## Calculated formation energy and Debye temperature of crystals that contain zinc

The table below lists the formation energy and Debye temperature of 13 crystals that contain zinc, as I calculated them with PET-OMat-S in UPET. The mean atomic mass in the table is not a calculated result. It follows from the formula. These results say nothing about whether each crystal can be made. Some of the crystals have so far been described only on paper.

```
crystal,structure,formation energy (eV/atom),mean atomic mass (u),elastic Debye temperature (K)
Mg3ZnSe3S,R3m,-1.14,50.9,269.78
Zn2CdSe2S,I-4m2,-0.69,72.2,252.21
SrMgZnN2,P2/m,-0.55,41.1,520.34
MgZn2Hg2Te5,I-4m2,-0.42,119.4,167.84
ZnSnSe2,R-3m,-0.40,85.5,190.99
Ca2ZnGe3H2,Pm,-0.36,45.7,314.32
ZnSnTe2,R-3m,-0.24,109.8,167.58
DyLuZn17,R3m,-0.22,76.3,309.71
ZnSnAsP,Cc,-0.19,72.5,297.16
ZnAgAuGeTe4,I-4,-0.18,119.2,169.40
ZnWSe4,Pnc2,-0.18,94.2,223.44
ZnGeN2,P3m1,-0.07,41.5,539.44
ZnFe2HgSb4,P-3m1,0.08,108.1,230.88
```

In most pairs of crystals, the one with the higher Debye temperature has the lower mean atomic mass. The tendency does not hold for DyLuZn17 and Mg3ZnSe3S. The Debye temperature of DyLuZn17 is higher (309.71 K against 269.78 K), but its mean atomic mass (76.3 u) is higher than that of Mg3ZnSe3S (50.9 u). The 3 crystals that contain tellurium have a mean Debye temperature of 168.27 K, the others one of 314.83 K.